Values of density and lattice parameter a in crystals of space group I4/mmm that contain arsenic

The following table gives calculated density and lattice parameter a for 9 crystals of space group I4/mmm that contain arsenic. The calculations used PBE as implemented in CP2K. The mean atomic mass is not a calculated result but follows directly from the chemical formula.

| crystal | density (g/cm³) | a (Å) | mean atomic mass (u) |
|---|---|---|---|
| Bi4As | 10.0 | 3.86 | 182 |
| LaNi2As2 | 7.6 | 4.15 | 81 |
| BaRu2As2 | 7.3 | 4.22 | 98 |
| BaNi2As2 | 6.5 | 4.18 | 81 |
| SrNi2As2 | 6.4 | 4.17 | 71 |
| SrCo2As2 | 6.3 | 4.01 | 71 |
| CaFe2As2 | 6.0 | 4.00 | 60 |
| CaNi2As2 | 6.0 | 4.11 | 61 |
| BaCr2As2 | 5.7 | 4.17 | 78 |

On the whole, the density increases with the mean atomic mass, though the trend admits exceptions. Take BaCr2As2 and SrNi2As2. The mean atomic mass of BaCr2As2 is higher, 78 u against 71 u, but its density, 5.7 g/cm³, is lower than that of SrNi2As2, 6.4 g/cm³. BaCr2As2 is less dense than SrNi2As2 despite its heavier atoms. Each atom occupies more space, 22.8 Å³ compared with 18.5 Å³, and this accounts for the difference. In the series CaNi2As2 6.0 g/cm³, SrNi2As2 6.4 g/cm³, BaNi2As2 6.5 g/cm³, where one element moves down its group of the periodic table, the density rises at each step.